**Crystals of space group Pmmm that contain platinum and their lattice parameter a and density**

I ran PBE calculations in Quantum ESPRESSO 7.5 for 6 crystals of space group Pmmm that contain platinum. The table gives their lattice parameter a and density.

```
crystal      a (Å)  density (g/cm³)
MnFe2Ni7Pt2  3.645             11.1
Cu3Pt        2.720             12.4
FeNiPdPt     3.663             12.6
TiTaPtRu     3.712             13.8
PdPtS2       3.534              7.9
FeCoPt2      2.678             15.9
```

For lattice parameter a, TiTaPtRu is at the top with 3.712 Å. FeCoPt2 is at the bottom with 2.678 Å. In this set, the lattice parameter a doesn't follow the density in any clear direction. Cu3Pt and FeNiPdPt have nearly the same density, 12.4 g/cm³ and 12.6 g/cm³. Their lattice parameter a differs clearly, 2.720 Å against 3.663 Å.